The gap between filled and empty levels and maximum atomic spin moment of point defects in crystals that contain chlorine

For this comparison I took 6 point defects in crystals that contain chlorine and calculated their gap between filled and empty levels and maximum atomic spin moment with MS2, using VASP. The structures themselves come from an earlier relaxation with PBEsol.

\begin{tabular}{lrrrr}
\hline
crystal & crystal structure & defect & gap between filled and empty levels (eV) & max. spin moment of an atom (μB) \\
\hline
LiBiCl6 & R-3 & Zn-doped, cell of 32 atoms & 0.000 & 0.044 \\
CaH2CClO3 & C2/m & Li interstitial, cell of 33 atoms & 0.426 & 0.167 \\
Rb2CdCl4 & I4/mmm & Cd vacancy, cell of 34 atoms & 0.000 & 0.219 \\
LaB2ClO4 & P-1 & F-doped, cell of 32 atoms & 1.602 & 0.365 \\
CsICl2 & R-3m & Se-doped, cell of 32 atoms & 0.000 & 0.446 \\
Cs6BrCl5 & Cmmm & 20\% Se & 0.025 & 0.553 \\
\hline
\end{tabular}

There is no obvious pattern connecting the maximum atomic spin moment with the gap between filled and empty levels in this set.